# Crystals of space group R3m: calculated mean nearest-neighbour distance, lattice parameter c and Fermi velocity

The values in the table below are the mean nearest-neighbour distance, lattice parameter c and Fermi velocity of 6 crystals of space group R3m, calculated with revPBE using VASP.

```
crystal,mean nearest-neighbour distance (Å),c (Å),mean Fermi velocity (×10⁵ m/s)
SnPbBiSb,3.1904,19.830,6.047
SnPbBiP,2.8348,20.823,6.989
TiAgS2,2.5604,21.162,3.289
SnPbBiAs,2.9012,20.748,6.841
ZrAgS2,2.6607,20.976,4.444
HfAgS2,2.6465,21.720,4.639
```

SnPbBiP comes out with the highest Fermi velocity in the table (6.989 ×10⁵ m/s), and TiAgS2 with the lowest Fermi velocity (3.289 ×10⁵ m/s). The mean nearest-neighbour distance and the Fermi velocity broadly go together here, so that a larger mean nearest-neighbour distance usually comes with a higher Fermi velocity.

An example that does not follow the pattern is SnPbBiSb, whose mean nearest-neighbour distance of 3.1904 Å exceeds the 2.8348 Å of SnPbBiP, while the Fermi velocity of SnPbBiSb (6.047 ×10⁵ m/s) is lower than that of SnPbBiP (6.989 ×10⁵ m/s). Take SnPbBiP 6.989 ×10⁵ m/s, SnPbBiAs 6.841 ×10⁵ m/s, SnPbBiSb 6.047 ×10⁵ m/s, where one element moves down its group and the rest stay the same. The Fermi velocity goes down at every step.